Crystals of three elements: calculated density and volume per atom

In this example we consider 9 crystals of three elements. For each of them the density and volume per atom were calculated at the PBE level using CP2K 2026.2, and the results are collected in the following table.

```
crystal         structure  density (g/cm³)  volume per atom (Å³)
Cr2MoO9              Cmmm            3.457                  13.8
MgTiO3   cubic perovskite            3.514                  11.4
Si4SnC5               I-4            4.217                  11.5
AlBSb2               P3m1            4.815                  24.3
Zr2SiO3             P-6m2            5.207                  13.7
Al2CuAg             P-3m1            5.391                  17.4
Al3CuIr              P3m1            7.142                  15.7
VW3Si8               C2/m            8.499                  13.5
W2MoSi6              C222            8.603                  13.6
```

We find no clear connection between density and volume per atom among these crystals. In units of g/cm³, the density is 1.6605 times the mean atomic mass in u divided by the volume per atom in Å³. In words, it is simply mass per atom over volume per atom. If we separate the 3 crystals that contain aluminium from the rest, we find an average volume per atom of 19.1 Å³ for this group and 12.9 Å³ for the remaining crystals.